### Distance to the site's neighbours and change in volume per atom of vanadium-doped crystals

For 11 vanadium-doped crystals the calculated distance to the site's neighbours and change in volume per atom are given below. The calculations used PBEsol and were run in the unnamed plane-wave code.

```
crystal  crystal structure                     defect  mean distance to neighbours (Å)  change in volume (%)
HfZn2          cubic Laves  V-doped, cell of 24 atoms                             2.99                  -1.6
PbSe             rock salt  V-doped, cell of 32 atoms                             2.69                  -2.2
Pd                     fcc  V-doped, cell of 27 atoms                             2.69                  -0.5
CdSe              wurtzite  V-doped, cell of 36 atoms                             2.47                  -0.7
TaMoN               P4/nmm  V-doped, cell of 24 atoms                             2.16                  -1.2
WMoN2                P-3m1  V-doped, cell of 36 atoms                             2.12                  -0.8
ZrO2                P2_1/c  V-doped, cell of 24 atoms                             2.11                  -1.4
In2O3                 R-3c  V-doped, cell of 40 atoms                             2.01                  -1.1
SiC            zinc blende  V-doped, cell of 54 atoms                             1.94                   0.5
W3MoO12                 P4  V-doped, cell of 32 atoms                             1.83                   1.9
WMoO6                 P4cc  V-doped, cell of 32 atoms                             1.82                   2.0
```

Of all entries, V-doped WMoO6 shows the largest change in volume per atom (2.0 %) and V-doped PbSe the smallest (-2.2 %). Broadly, a larger change in volume per atom comes with a smaller distance to the site's neighbours in this table, although the pattern is not strict. Compare V-doped Pd and V-doped ZrO2: change in volume per atom -0.5 % and -1.4 %, distance to the site's neighbours 2.69 Å and 2.11 Å. Here the crystal with the larger change in volume per atom has the larger distance to the site's neighbours, against the trend. The mean change in volume per atom is 1.0 % for the 3 crystals that contain tungsten and -1.0 % for the rest.